Calculated maximum shift of a host atom and density of states near the Fermi level for point defects in crystals that contain gallium

For 10 point defects in crystals that contain gallium, the maximum shift of a host atom and density of states near the Fermi level were calculated with PBE, using GPAW. The results are collected in the table that follows.

```
crystal    crystal structure                                                      defect  max. shift of a host atom (Å)  DOS within 0.4 eV of the Fermi level (states/eV per atom)
Ga3AlAs4               Pm-3m                         Al-on-Ga antisite, cell of 32 atoms                            0.1                                                       0.50
YGa2                  P6/mmm                          Ga-on-Y antisite, cell of 24 atoms                            0.2                                                       0.46
Sc3Ga8Au3               Immm                 Au vacancy (10-fold site), cell of 27 atoms                            0.5                                                       0.41
Ga2Pt           antifluorite                           Pt interstitial, cell of 25 atoms                            0.1                                                       0.41
Ga                      Cmce                            B interstitial, cell of 33 atoms                            0.9                                                       0.31
Ga4C                    R-3m                   C vacancy (2-fold site), cell of 29 atoms                            0.9                                                       0.31
TaNbGa6                 C2/m  Ga vacancy (next to 8 Ga, 2 Nb and 2 Ta), cell of 23 atoms                            0.1                                                       0.31
MnGa4                  Im-3m                                Ga vacancy, cell of 29 atoms                            0.2                                                       0.30
GaInSbAs                 R3m                           Sb interstitial, cell of 29 atoms                            2.1                                                       0.15
LiYGa4                 P-6m2                                Li vacancy, cell of 35 atoms                            0.0                                                       0.12
```

Within this set, density of states near the Fermi level and maximum shift of a host atom vary without an evident link. Among these crystals, the Al-on-Ga antisite in Ga3AlAs4 has the highest density of states near the Fermi level, at 0.50 states/eV per atom, and the Li vacancy in LiYGa4 the lowest, at 0.12 states/eV per atom.